## Computed effective hole mass and minimum direct gap for crystals that contain ruthenium

I calculated the effective hole mass and minimum direct gap of 7 crystals that contain ruthenium with PBEsol, using GPAW 26.7.0, and collect the results in the table below. The mean atomic mass follows from the formula and does not depend on the calculations.

```
crystal          hole mass (mₑ)  minimum direct gap (eV)  mean atomic mass (u)
TiRuO3 (R3c)              0.585                     0.34                 39.39
RuTeSe (Pmn2_1)           0.496                     1.14                102.55
RuAsP (Pmn2_1)            0.917                     0.84                 68.99
Ru2Si3 (P-4c2)            0.383                     0.36                 57.28
Ru2Si3 (Pbcn)             0.265                     0.53                 57.28
RuAs2 (Pnnm)              0.283                     0.80                 83.64
TiRuBi2O6 (R3)            1.535                     0.66                 66.29
```

As a rule, though not without exception, a crystal with a larger minimum direct gap also has a higher mean atomic mass here. This does not hold for RuAsP and RuAs2. Although RuAsP has the larger minimum direct gap (0.84 eV against 0.80 eV), its mean atomic mass (68.99 u) is lower than that of RuAs2 (83.64 u). The minimum direct gap ranges from 0.34 eV for TiRuO3 to 1.14 eV for RuTeSe.